## Defect formation energy and maximum atomic spin moment of indium vacancies

For 7 indium vacancies I calculated the defect formation energy and maximum atomic spin moment with PBE, using VASP, and collected the results below.

| crystal | crystal structure | defect | defect formation energy (eV) | max. spin moment of an atom (μB) |
|---|---|---|---|---|
| ScAl2InO6 | R3 | In vacancy, cell of 39 atoms | 7.500 | 0.43 |
| AlIn2N3 | P3m1 | In vacancy (site 2 of 4), cell of 35 atoms | 6.090 | 0.50 |
| AlIn5N6 | P3m1 | In vacancy (site 1 of 5), cell of 35 atoms | 5.929 | 0.49 |
| AlGa2In3N6 | P3m1 | In vacancy (site 1 of 3), cell of 35 atoms | 5.474 | 0.49 |
| Ga2In2AsPN2 | Pm | In vacancy (site 4 of 4), cell of 23 atoms | 3.933 | 0.29 |
| In2TeC | R3m | In vacancy (3-fold site), cell of 27 atoms | 3.184 | 0.39 |
| GaInSe2 | – | In vacancy, sheet, cell of 31 atoms | 2.738 | 0.20 |

Of all the crystals here, the In vacancy in GaInSe2 has the smallest maximum atomic spin moment, 0.20 μB, and the In vacancy in AlIn2N3 the largest, 0.50 μB. On the whole, defect formation energy goes up with maximum atomic spin moment: where the maximum atomic spin moment is larger, the defect formation energy tends to be higher too. The In vacancy in AlIn5N6 and the In vacancy in ScAl2InO6 go against this. The In vacancy in AlIn5N6 has the larger maximum atomic spin moment of the two (0.49 μB against 0.43 μB), yet its defect formation energy is lower: 5.929 eV against 7.500 eV. 4 of the crystals contain aluminium. Their maximum atomic spin moment averages 0.48 μB, while the others come to 0.29 μB. All defects here are neutral. Their energies are for atoms exchanged with the pure elements.